# Computed values of mean nearest-neighbour distance, refractive index and density for crystals that contain selenium

The table below lists the mean nearest-neighbour distance, refractive index and density of 8 crystals that contain selenium, all of which were calculated with PBE in Quantum ESPRESSO.

| crystal | structure | mean nearest-neighbour distance (Å) | long-wavelength refractive index | density (g/cm³) |
|---|---|---|---|---|
| CdHSeCl | P6_3mc | 2.14 | 2.044 | 3.9 |
| Li8Se3O | Pm-3m | 2.33 | 2.054 | 2.8 |
| Mg2SeS | P-4m2 | 2.51 | 2.092 | 2.7 |
| MgCdSeS | P3m1 | 2.52 | 2.312 | 3.9 |
| Mg4Se3S | Pm-3m | 2.72 | 2.513 | 3.8 |
| Zn2SeS | R3m | 2.39 | 2.583 | 4.6 |
| Zn2SeS | P-4m2 | 2.40 | 2.586 | 4.6 |
| NbTl3Se4 | I-43m | 2.74 | 2.780 | 6.5 |

There is a tendency in the table for a higher density to go together with a higher refractive index, even if not every crystal fits it. An example that breaks the trend is CdHSeCl, whose density of 3.9 g/cm³ is higher than the 2.7 g/cm³ of Mg2SeS, but whose refractive index of 2.044 is lower than the 2.092 of Mg2SeS. At 2.780, the refractive index of NbTl3Se4 is the highest in the table, whereas CdHSeCl has the lowest refractive index, with 2.044.